## Crystals with the spinel structure and their band gap, volume per atom and density

Below, 9 crystals with the spinel structure are listed together with their band gap, volume per atom and density. All values were obtained from calculations with r2SCAN+rVV10 in the unnamed code.

```
crystal	band gap (eV)	volume per atom (Å³)	density (g/cm³)
Ga2CoO4	1.48	10.28	6.1
CoNi2O4	0.00	9.57	6.0
Na2WO4	5.71	13.17	5.3
V2CoO4	0.00	10.45	5.1
Al2CoO4	2.08	9.41	4.5
Cr2CdS4	1.28	19.20	4.3
ZnCr2S4	0.88	17.68	4.0
Na2MoO4	4.87	13.09	3.7
Al2CdS4	2.97	19.33	3.6
```

With 19.33 Å³, the volume per atom of Al2CdS4 is the largest in the table. That of Al2CoO4, 9.41 Å³, is the smallest. A general tendency is observed for the volume per atom to fall as the density rises. An exception is formed by Ga2CoO4 and Al2CoO4: Ga2CoO4 has the higher density (6.1 g/cm³ against 4.5 g/cm³), yet its volume per atom is larger (10.28 Å³ against 9.41 Å³). The higher density of Ga2CoO4 compared with Al2CoO4, despite its larger volume per atom, is explained by the greater mean atomic mass of its atoms, 37 u against 25 u. A further exception is formed by Cr2CdS4 and Na2MoO4: Cr2CdS4 has the higher density of the two (4.3 g/cm³ against 3.7 g/cm³), yet its volume per atom is larger than that of Na2MoO4 (19.20 Å³ against 13.09 Å³). The atoms of Cr2CdS4 are heavier on average than those of Na2MoO4 (49 u against 29 u). This accounts for the greater density of Cr2CdS4, even though its volume per atom is larger.